### Films that contain aluminium: ionisation energy, surface energy and band gap

The table below gives the ionisation energy, surface energy and band gap of 11 films that contain aluminium. All values were obtained from PBE calculations carried out in Quantum ESPRESSO.

```
crystal           crystal structure    film  ionisation energy (eV)  surface energy (J/m²)  band gap (eV)
Al2GaIn2Sb5(100)               Imm2   4.5 Å                    4.96                    0.4            1.2
AlSb(11-20)                wurtzite   4.4 Å                    5.31                    0.4            1.5
AlH3(010)                      Pnnm  11.1 Å                    6.23                    0.4            2.8
AlGa4Sb5(11-20)                 R3m   8.8 Å                    4.60                    0.5            0.6
Al2SeS(100)                  Pmn2_1   7.5 Å                    5.27                    0.5            1.3
AlGaInP3(010)                  Imm2   4.0 Å                    5.53                    0.6            1.7
AlIn3P4(010)                     Cm   8.3 Å                    5.39                    0.6            1.5
AlInCu2O4(010)                 C2/m   6.2 Å                    4.75                    0.7            0.4
Sc4AlN5(110)                 I4/mmm   4.5 Å                    3.48                    1.1            0.8
TaAlO4(010)                    Pbcn  11.4 Å                    6.99                    1.1            3.4
AlGa2N3(11-20)                 P3m1   8.0 Å                    5.58                    1.9            1.6
```

A higher ionisation energy is, on the whole, accompanied by a larger band gap. This tendency is not without exceptions. AlInCu2O4(010) has a higher ionisation energy than Sc4AlN5(110) (4.75 eV against 3.48 eV), yet its band gap is smaller (0.4 eV against 0.8 eV).